Calculated volume per atom and formation energy for crystals of space group P2_1/c

The unnamed code was used with r2SCAN+rVV10 to calculate volume per atom and formation energy. The calculations cover 12 crystals of space group P2_1/c. The table below gives the results. The mean atomic mass is fixed by the composition. The calculations play no part in it.

```
crystal    volume per atom (Å³)  formation energy (eV/atom)  mean atomic mass (u)
ZnPb2H6                   14.50                       0.329                    54
ZnGe2H6                   13.16                       0.173                    24
HgP4                      21.24                       0.021                    65
MgH6C2                     8.36                      −0.151                     6
FeAsSe                    15.53                      −0.242                    70
HCCl2                     16.93                      −0.350                    21
SnHCl2                    24.59                      −0.679                    48
PbHCl2                    25.70                      −0.696                    70
SiHCl2                    22.60                      −0.909                    25
ScAl2InO6                 10.79                      −2.931                    31
MgSiO3                    10.28                      −3.117                    20
ZrO2                      11.68                      −3.808                    41
```

Of all crystals in the table, ZnPb2H6 has the highest formation energy, with 0.329 eV/atom. ZrO2 has the lowest, with −3.808 eV/atom. In this table, the formation energy and the mean atomic mass show no clear relation. Of the crystals in the table, 3 contain oxygen. Their mean formation energy is −3.285 eV/atom. For the rest the mean is −0.278 eV/atom.